Calculated bulk moduli for crystals of two elements

Calculations with SevenNet-0 in SevenNet gave the bulk moduli of the 14 crystals of two elements listed here. The mean atomic mass was not a result of the calculations. It followed directly from the formula.

```
crystal             bulk modulus (GPa)  mean atomic mass (u)
Si5Ge3 (P-43m)                    78.4                  44.8
FeCo4 (I4/mmm)                   165.0                  58.3
CoCu (CsCl type)                 185.9                  61.2
Co3Rh (Cu3Au type)               179.5                  69.9
ZrZn3 (Cu3Au type)               104.4                  71.8
TiRu (CsCl type)                 212.4                  74.5
WSi2 (I4/mmm)                    217.3                  80.0
ZrAs (rock salt)                 128.0                  83.1
Tl2O3 (R-3c)                     106.6                  91.4
TaAl (P4/mmm)                    184.3                 104.0
WMo6 (R-3)                       261.6                 108.5
Hf2Cu3 (P4/nmm)                  139.9                 109.5
Ag5Hg4 (I4/mmm)                   62.2                 149.1
Ta3Au (Pm-3n)                    202.0                 185.0
```

In these results, mean atomic mass and bulk modulus did not appear to be related in any clear way. WMo6 and Hf2Cu3 had nearly the same mean atomic mass (108.5 u and 109.5 u), but their bulk modulus differed clearly (261.6 GPa against 139.9 GPa). At 261.6 GPa, WMo6 showed the highest bulk modulus of the table. Ag5Hg4 showed the lowest bulk modulus, at 62.2 GPa.